## Elastic constant C12, shear modulus and Poisson's ratio of crystals of two elements

We calculate the elastic constant C12, shear modulus and Poisson's ratio of 10 crystals of two elements with PET-MAD-S 1.6+D3(BJ), using UPET, and collect the results below. Unlike the other columns, the mean atomic mass follows from the formula rather than from the calculations.

```json
[
  {"crystal": "BN", "structure": "wurtzite", "C12 (GPa)": 128, "shear modulus (GPa)": 381.09, "Poisson's ratio": 0.116, "mean atomic mass (u)": 12.4},
  {"crystal": "B6Sb", "structure": "R-3m", "C12 (GPa)": 123, "shear modulus (GPa)": 144.67, "Poisson's ratio": 0.182, "mean atomic mass (u)": 26.7},
  {"crystal": "Sn3N4", "structure": "P31c", "C12 (GPa)": 90, "shear modulus (GPa)": 45.99, "Poisson's ratio": 0.328, "mean atomic mass (u)": 58.9},
  {"crystal": "SrSe", "structure": "rock salt", "C12 (GPa)": 14, "shear modulus (GPa)": 31.59, "Poisson's ratio": 0.220, "mean atomic mass (u)": 83.3},
  {"crystal": "SnSe2", "structure": "CdI2 type", "C12 (GPa)": 40, "shear modulus (GPa)": 19.33, "Poisson's ratio": 0.279, "mean atomic mass (u)": 92.2},
  {"crystal": "HfSe2", "structure": "CdI2 type", "C12 (GPa)": 23, "shear modulus (GPa)": 27.80, "Poisson's ratio": 0.221, "mean atomic mass (u)": 112.1},
  {"crystal": "WSe2", "structure": "P6_3/mmc", "C12 (GPa)": 39, "shear modulus (GPa)": 24.11, "Poisson's ratio": 0.255, "mean atomic mass (u)": 113.9},
  {"crystal": "Bi2Se3", "structure": "R-3m", "C12 (GPa)": 21, "shear modulus (GPa)": 19.17, "Poisson's ratio": 0.263, "mean atomic mass (u)": 131.0},
  {"crystal": "AuBr", "structure": "P4_2/ncm", "C12 (GPa)": 21, "shear modulus (GPa)": 7.95, "Poisson's ratio": 0.334, "mean atomic mass (u)": 138.4},
  {"crystal": "Bi2Te3", "structure": "R-3m", "C12 (GPa)": 17, "shear modulus (GPa)": 15.73, "Poisson's ratio": 0.265, "mean atomic mass (u)": 160.2}
]
```

Crystals with a higher shear modulus mostly have a lower Poisson's ratio. Sn3N4 and WSe2 go the other way. Sn3N4 has the higher shear modulus, 45.99 GPa against 24.11 GPa, and still its Poisson's ratio is higher, 0.328 against 0.255. AuBr has the highest Poisson's ratio in the table, at 0.334, and BN the lowest, at 0.116.